Calculations with PBEsol in VASP 6.6.1 provide the volumes per atom of 9 crystals of space group Cmcm, which are set out in the table below. It should be kept in mind that the mean atomic mass is determined by the formula and is not an outcome of the calculations.

```
crystal,volume per atom (Å³),mean atomic mass (u)
BaS2,30.681,67.2
MoSiGe,14.097,65.6
Ca2InN,21.374,52.2
AgNbO3,11.880,49.8
LaY2NbO7,13.359,47.4
SrNbO3,12.553,45.7
Ti2NbN3,9.735,38.4
ZrTi2N3,10.257,38.2
Nb2O5,13.947,38.0
```

The mean atomic mass and the volume per atom broadly move together in this set, so that crystals with a higher mean atomic mass mostly show a larger volume per atom as well. AgNbO3 runs against this tendency: its mean atomic mass of 49.8 u is higher than that of Nb2O5 (38.0 u), yet its volume per atom, 11.880 Å³, is smaller than the 13.947 Å³ found for Nb2O5. For the 5 crystals that contain niobium, the volume per atom averages 12.295 Å³, whereas for the remaining crystals it averages 19.102 Å³. Within this set, BaS2 has the largest volume per atom, at 30.681 Å³, whereas Ti2NbN3 has the smallest volume per atom, at 9.735 Å³.